For 15 crystals with the rock-salt structure, elastic constant C12 and lattice parameter a were calculated with SevenNet-l3i5 using SevenNet 0.13.0. The results are given below. The mean atomic mass is not a calculated result. It follows from the chemical formula.

| crystal | mean atomic mass (u) | C12 (GPa) | a (Å) |
|---|---|---|---|
| CuO | 39.77 | 162.4 | 4.237 |
| GaN | 41.87 | 177.8 | 4.275 |
| NbN | 53.46 | 190.6 | 4.453 |
| ScN | 29.48 | 110.7 | 4.511 |
| HfC | 95.25 | 111.5 | 4.651 |
| InN | 64.41 | 104.2 | 4.711 |
| LuN | 94.49 | 95.0 | 4.755 |
| NbP | 61.94 | 50.7 | 5.080 |
| GaP | 50.35 | 34.1 | 5.103 |
| InP | 72.90 | 51.0 | 5.541 |
| InAs | 94.87 | 35.5 | 5.758 |
| InSe | 96.90 | 29.3 | 5.936 |
| InSb | 118.29 | 26.9 | 6.143 |
| SnTe | 123.16 | 4.9 | 6.413 |
| PbTe | 167.40 | 9.1 | 6.568 |

NbN has the highest elastic constant C12, at 190.6 GPa. SnTe has the lowest, at 4.9 GPa. A higher elastic constant C12 mostly goes with a smaller lattice parameter a in this table. The tendency does not hold for NbN compared with CuO. With elastic constant C12 values of 190.6 GPa and 162.4 GPa, their lattice parameters a are 4.453 Å and 4.237 Å, so the lattice parameter a of NbN is larger. Replacing one element by the next member of its group lowers the elastic constant C12 at each step: InN 104.2 GPa, InP 51.0 GPa, InAs 35.5 GPa, InSb 26.9 GPa. Mean elastic constant C12: 135.7 GPa for the 5 crystals that contain nitrogen, 51.5 GPa for the remaining ones.